Table of effective hole mass, effective electron mass and volume per atom: crystals that contain gallium

Listed here are the effective hole mass, effective electron mass and volume per atom of 10 crystals that contain gallium, as obtained from HSE06 calculations run in the unnamed code.

```
crystal            hole mass (mₑ)  electron mass (mₑ)  volume per atom (Å³)
LuGaO3 (R-3c)               1.121               0.372                 10.76
YGaCO (P6_3mc)              0.459               0.582                 13.60
AgGaS2 (P3m1)               0.528               0.339                 18.98
Al3GaAs2P2 (P-1)            0.212               0.262                 22.28
Na2GaInS4 (I-4)             0.710               0.297                 24.96
AlGaCuAgTe4 (I-4)           0.236               0.118                 29.16
Ga7InSb8 (F-43m)            0.077               0.033                 29.69
Ga5In3Sb8 (I-4m2)           0.064               0.026                 31.10
AlGaIn2Sb4 (R3m)            0.084               0.040                 32.04
GaInHgTe4 (I-4)             0.230               0.115                 34.13
```

Crystals with a larger volume per atom mostly have a smaller effective electron mass. The tendency does not hold for GaInHgTe4 and Ga7InSb8. With 34.13 Å³ against 29.69 Å³, GaInHgTe4 has the larger volume per atom, but with 0.115 mₑ against 0.033 mₑ, its effective electron mass is larger. The largest volume per atom in the table belongs to GaInHgTe4, at 34.13 Å³. The smallest belongs to LuGaO3, at 10.76 Å³. The 5 crystals that contain indium have a mean volume per atom of 30.38 Å³. For the others, the mean is 18.96 Å³.